### Crystals that contain molybdenum: maximum zone-centre phonon frequency without LO shift, minimum optical phonon frequency, mean nearest-neighbour distance and density

Calculated maximum zone-centre phonon frequency without LO shift, minimum optical phonon frequency, mean nearest-neighbour distance and density are given for 10 crystals that contain molybdenum. The calculations used PET-MAD-S 1.6 and were run in UPET 0.3.1.

```
crystal     structure  max. phonon at Γ, no LO shift (cm⁻¹)  min. optical phonon at Γ (cm⁻¹)  mean nearest-neighbour distance (Å)  density (g/cm³)
W2Mo2BP          P2_1                                652.05                               98                               2.2594           11.862
TaMo2N3         P-3m1                                528.93                               75                               2.1910           11.171
Ru2Mo2As3C       P3m1                                431.38                               64                               2.4007            9.379
Nb3Mo5N8           Cm                                594.79                             -121                               2.1726            8.690
Zr2NbMo2C5     I4/mmm                                660.39                              -47                               2.2098            7.583
Ga2MoB2          Imm2                                806.88                               82                               2.0306            6.864
HfMoO5             C2                                920.24                              -83                               1.8760            6.822
Sr2ZnMoO6       Fm-3m                                833.44                             -135                               2.1013            5.769
Ti4MoC5          R-3m                                686.19                               88                               2.1663            5.639
MoTe3O12       P4/mmm                                977.43                             -204                               1.8909            5.117
```

Ru2Mo2As3C has the largest mean nearest-neighbour distance in this set (2.4007 Å). The smallest value is that of HfMoO5 (1.8760 Å). A larger mean nearest-neighbour distance mostly goes with a lower maximum zone-centre phonon frequency without LO shift in this set. W2Mo2BP and TaMo2N3 do not follow this tendency. W2Mo2BP has the larger mean nearest-neighbour distance (2.2594 Å against 2.1910 Å), but its maximum zone-centre phonon frequency without LO shift (652.05 cm⁻¹) is higher than that of TaMo2N3 (528.93 cm⁻¹). Phonon frequencies are tabulated with imaginary values given a negative sign. Where a negative frequency appears, the structure is not stable in the form considered.